For this part of the work we calculated the density of states near the Fermi level and degree of spin polarisation near the Fermi level of 7 crystals that contain nickel, using LDA as implemented in GPAW, and the results are collected in the table below. The structures used here were relaxed beforehand with PBEsol.

```
crystal     structure  DOS within 0.2 eV of the Fermi level (states/eV per atom)  degree of spin polarisation (%)
CoNiSn           P3m1                                                        0.9                              4.2
FeNi6Pt        P4/mmm                                                        1.3                             56.7
Ni2Pd       CdI2 type                                                        1.7                             75.5
FeNiB2           Amm2                                                        0.5                              3.6
Fe2Ni    antifluorite                                                        1.2                             69.0
CoNiPd2         P-6m2                                                        1.3                             76.3
NiPt             R-3m                                                        1.6                             58.4
```

- The highest density of states near the Fermi level in the table belongs to Ni2Pd (1.7 states/eV per atom), and the lowest to FeNiB2 (0.5 states/eV per atom).
- In most cases, the crystals whose density of states near the Fermi level is higher are also those whose degree of spin polarisation near the Fermi level is higher.
- The comparison between FeNi6Pt and Fe2Ni runs the other way. Although the density of states near the Fermi level of FeNi6Pt is higher, at 1.3 states/eV per atom against 1.2 states/eV per atom, its degree of spin polarisation near the Fermi level is lower, at 56.7 % against 69.0 %.